Crystals of space group P312, calculated volume per atom and density

The table below lists the volume per atom and density of 10 crystals of space group P312, calculated with MACE-MPA-0 in MACE.

| crystal | volume per atom (Å³) | density (g/cm³) |
|---|---|---|
| Nb6CN2 | 13.922 | 7.918 |
| Ta6C2N | 13.819 | 15.003 |
| Hf3O | 17.255 | 13.267 |
| Li2FeP2S6 | 19.127 | 2.557 |
| InAg5PO6 | 13.226 | 7.544 |
| Al7Rh3WMo | 14.686 | 7.325 |
| Zr6CO | 18.668 | 6.397 |
| LaCrTeO6 | 13.757 | 5.559 |
| CaBiAsO6 | 13.618 | 5.690 |
| Co2Cu3AuSn6 | 19.229 | 8.763 |

The largest volume per atom in the table belonged to Co2Cu3AuSn6, at 19.229 Å³, and the smallest to InAg5PO6, at 13.226 Å³. The density and the volume per atom appeared unrelated for this set. The conversion used was as follows. Mean atomic mass in u was divided by volume per atom in Å³, and the result was multiplied by 1.6605 to obtain density in g/cm³.